**Films with (110) faces: calculated maximum atomic spin moment and density of states near the Fermi level**

For 12 films with (110) faces, the maximum atomic spin moment and density of states near the Fermi level given below were calculated with PBEsol using VASP.

| crystal | crystal structure | film | max. spin moment of an atom (μB) | DOS within 0.2 eV of the Fermi level (states/eV per atom) |
|---|---|---|---|---|
| Ti2In3N5(110) | – | 8 Å, Ti at the surface | 0.43 | 0.487 |
| FeCoB(110) | Fmmm | 5.3 Å | 2.68 | 0.906 |
| Ni5Pd3Pt2(110) | – | 9 Å, Pt at the surface | 0.81 | 1.641 |
| FeCu(110) | P4/mmm | 5.2 Å | 2.90 | 1.092 |
| GdYN2(110) | P4/mmm | 4.9 Å | 6.78 | 0.017 |
| FePdRh2(110) | – | 8 Å, Fe at the surface | 3.16 | 1.371 |
| DyPtBi(110) | half-Heusler | 4.7 Å | 4.58 | 2.382 |
| Fe2NiRu(110) | P4/mmm | 8.4 Å | 2.71 | 1.340 |
| AlFe2Co(110) | P4/mmm | 3.8 Å | 2.44 | 0.900 |
| TiAlFe2(110) | – | 8 Å, Ti at the surface | 1.22 | 1.041 |
| BaMnAu2(110) | P4/mmm | 4.9 Å | 4.13 | 0.525 |
| MnFe3NiPt(110) | P4mm | 5.4 Å | 3.67 | 1.182 |

The maximum atomic spin moment ranges from 0.43 μB for Ti2In3N5(110) to 6.78 μB for GdYN2(110). Knowing the density of states near the Fermi level of a crystal in this table says little about its maximum atomic spin moment.